Computed minimum direct gaps for crystals that contain oxygen

These are calculated values, not measured ones: minimum direct gaps for 10 crystals that contain oxygen, computed with GLLB-SC using GPAW. These runs start from structures that had already been relaxed with PBEsol. The mean atomic mass follows from the formula alone and was not computed.

\begin{tabular}{lrr}
\hline
crystal & mean atomic mass (u) & minimum direct gap (eV) \\
\hline
Pb2O3 (Cmcm) & 92 & 1.9 \\
SnPbO3 (P4mm) & 75 & 4.2 \\
TiO2 (P2\_1/c) & 27 & 4.3 \\
YAuO2 (P6\_3/mmc) & 79 & 4.8 \\
BaTiB2O6 (R-3) & 30 & 4.9 \\
CaTiO3 (P4mm) & 27 & 5.0 \\
ZrHfGe2O8 (I-4) & 45 & 6.9 \\
Y2O3 (R-3c) & 45 & 8.3 \\
SiO2 (Fddd) & 20 & 9.8 \\
LiBO2 (I-42d) & 12 & 12.2 \\
\hline
\end{tabular}

The mean atomic mass and the minimum direct gap tend to move in opposite directions in this table. ZrHfGe2O8 has a higher mean atomic mass than TiO2 (45 u vs. 27 u), yet the minimum direct gap of ZrHfGe2O8 is larger: 6.9 eV vs. 4.3 eV.